# Calculated gap between filled and empty levels and maximum atomic spin moment across point defects in crystals that contain nitrogen

Covered here: 8 point defects in crystals that contain nitrogen, each with its gap between filled and empty levels and maximum atomic spin moment as calculated by r2SCAN+D3(BJ) in VASP. Geometries come from an earlier relaxation with PBE.

| crystal | crystal structure | defect | gap between filled and empty levels (eV) | max. spin moment of an atom (μB) |
|---|---|---|---|---|
| Al2GaN3 | Cm | H interstitial, cell of 25 atoms | 0.0 | 0.2 |
| Si3N4 | P6_3/m | Si vacancy, cell of 27 atoms | 0.0 | 0.7 |
| InAlN2 | P3m1 | Al vacancy, cell of 35 atoms | 0.1 | 0.5 |
| MgZnSi2N4 | Pc | Si vacancy (site 2 of 2), cell of 31 atoms | 0.4 | 0.6 |
| SiGe4SnN8 | P1 | N vacancy (site 2 of 8), cell of 27 atoms | 0.1 | 0.2 |
| Al5GaN6 | Cm | Al interstitial, cell of 37 atoms | 0.9 | 0.2 |
| Si3Ge3N8 | C2 | Ga-doped, cell of 28 atoms | 0.0 | 0.1 |
| SiGe5N8 | Pm | Ge vacancy (site 4 of 5), cell of 41 atoms | 0.5 | 0.7 |

No clear relation between maximum atomic spin moment and gap between filled and empty levels appears in this table.